### Volume per atom, formation energy and maximum atomic spin moment of crystals that contain nickel

Here are 8 crystals that contain nickel with their volume per atom, formation energy and maximum atomic spin moment. The values come from PBE calculations run in VASP.

| crystal | volume per atom (Å³) | formation energy (eV/atom) | max. spin moment of an atom (μB) |
|---|---|---|---|
| LaNi2Sn2 (P4/nmm) | 20.6 | -0.566 | 0.0 |
| La2InNi2 (Pbam) | 23.0 | -0.462 | 0.0 |
| FeNiO3 (R32) | 9.3 | -1.034 | 1.9 |
| MnNi3C3 (Pnma) | 9.6 | 0.442 | 2.8 |
| Mg2Ni3B (P4_332) | 11.7 | -0.240 | 0.0 |
| YNi2B2 (C2/c) | 12.1 | -0.567 | 0.0 |
| NiRu (P3m1) | 12.5 | 0.142 | 0.2 |
| CrNiC2O6 (R-3) | 9.6 | -1.277 | 3.3 |

There is a rough inverse trend. A larger volume per atom usually comes with a smaller maximum atomic spin moment. NiRu and Mg2Ni3B go against this. NiRu has the larger volume per atom of the two (12.5 Å³ against 11.7 Å³), yet its maximum atomic spin moment is larger: 0.2 μB against 0.0 μB. Measured volumes are usually a little smaller than those from PBE, so measured densities tend to be a bit higher.